Listed below are the formation energy, density and volume per atom of 9 crystals of three elements. The values were calculated with VASP at the rev-vdW-DF2 level. Unlike the other quantities, the mean atomic mass is fixed by the chemical formula and requires no calculation.

| crystal | structure | formation energy (eV/atom) | density (g/cm³) | volume per atom (Å³) | mean atomic mass (u) |
|---|---|---|---|---|---|
| GaInTe2 | P3m1 | -0.29 | 5.483 | 33.293 | 109.94 |
| GaInTe2 | I4cm | -0.29 | 6.066 | 30.093 | 109.94 |
| Mo3Se2S4 | P3m1 | -0.67 | 5.720 | 18.515 | 63.78 |
| AlB3P4 | Imm2 | 0.08 | 2.313 | 16.448 | 22.91 |
| Sb2TeSe2 | R-3m | -0.20 | 6.094 | 28.833 | 105.81 |
| In2NCl | Pmn2_1 | -0.23 | 5.315 | 21.800 | 69.77 |
| Hf5Te4Se6 | P3m1 | -1.13 | 7.762 | 26.764 | 125.11 |
| TiMoTe4 | C2/m | -0.38 | 6.978 | 25.946 | 109.04 |
| Ge4Se7S | P3m1 | -0.15 | 5.365 | 22.578 | 72.95 |

A higher density is generally accompanied by a lower formation energy, although the trend is not strict. This tendency is not followed by Sb2TeSe2 and GaInTe2 (P3m1). Although the density of Sb2TeSe2 is higher (6.094 g/cm³ against 5.483 g/cm³), its formation energy of -0.20 eV/atom is higher than the -0.29 eV/atom of GaInTe2 (P3m1). The mean formation energy is -0.54 eV/atom for the 4 members that contain selenium and -0.22 eV/atom for the remainder of the set.